Surface energy and ionisation energy, computed for films that contain selenium

Values of surface energy and ionisation energy for 18 films that contain selenium are given below. They were computed with VASP using LDA.

```
crystal,crystal structure,film,surface energy (J/m²),ionisation energy (eV)
Bi2Se3(100),Pnma,11.6 Å,0.23,5.4
Hg2TeSe(11-20),P3m1,4.4 Å,0.20,5.4
MgHgSe2(11-20),P3m1,8.5 Å,0.38,6.0
GeSe2(010),Fdd2,15.5 Å,0.35,5.9
LiBSe2(11-20),P3m1,8.8 Å,-0.21,4.6
Ge2Sb2Se5(010),Cm,8.4 Å,0.33,4.8
ZnCdTeSe(11-20),R3m,8.4 Å,0.27,5.6
CdPbTeSe(11-20),R3m,6.4 Å,0.40,5.1
YAgSe2(11-20),P3m1,6.2 Å,0.70,5.2
Cd2SeS(110),P4/mmm,5.5 Å,0.36,5.4
Pb2SeS(11-20),R3m,8.4 Å,0.44,4.8
CdHgTeSe(11-20),P3m1,4.4 Å,0.25,5.7
TaSeN(010),P2_1/c,8.6 Å,1.08,6.2
SnPb4Se5(100),I4/mmm,4.3 Å,0.35,4.9
BeSe(110),zinc blende,3.6 Å,0.59,6.5
Pt2TeSeS2(010),Cm,3.8 Å,0.81,5.0
GaTlSe2(100),I4/mcm,11.7 Å,0.28,5.7
PdPtSe2S2(001),P2_1/c,5.6 Å,0.49,5.4
```

Surface energy: maximum 1.08 J/m² for TaSeN(010), minimum -0.21 J/m² for LiBSe2(11-20). Across the listed crystals, ionisation energy and surface energy vary without a clear connection.